For 17 crystals of space group Pm, we calculated the maximum zone-centre phonon frequency without LO shift and bulk modulus with PET-MAD-S 1.6+D3(BJ) in UPET, and the results are listed in the table.

```
crystal      max. phonon at Γ, no LO shift (cm⁻¹)  bulk modulus (GPa)
TaSbO5                                        894               196.4
Al4AsP3                                       437                80.5
NbReMo2S8                                     424                54.1
AlIn5P6                                       417                68.9
Mo4Te2Se3S3                                   408                44.5
Ga6SbAsP4                                     372                72.2
GeSnSe3S                                      326                38.8
ZrHf3Se2S6                                    325                35.4
NbAlAs2Br2                                    320                27.1
Zr3SnSe6S2                                    317                34.2
ZrHfSeS3                                      317                34.8
MgZn2CdSe4                                    304                56.1
Mg3Cd5Te8                                     278                38.8
GaIn3TeSe3                                    255                28.1
BiSb3Te3Se3                                   184                29.8
BiSb3Te4Se2                                   180                29.1
BiSb3Te6                                      174                27.6
```

The highest bulk modulus in the table belongs to TaSbO5, at 196.4 GPa, and the lowest to NbAlAs2Br2, at 27.1 GPa. As a rule, the crystals with a higher maximum zone-centre phonon frequency without LO shift also have a higher bulk modulus, though the rule is not strict. A counterexample is ZrHf3Se2S6, which has a higher maximum zone-centre phonon frequency without LO shift than MgZn2CdSe4 (325 cm⁻¹ against 304 cm⁻¹) and still a bulk modulus that is lower (35.4 GPa against 56.1 GPa).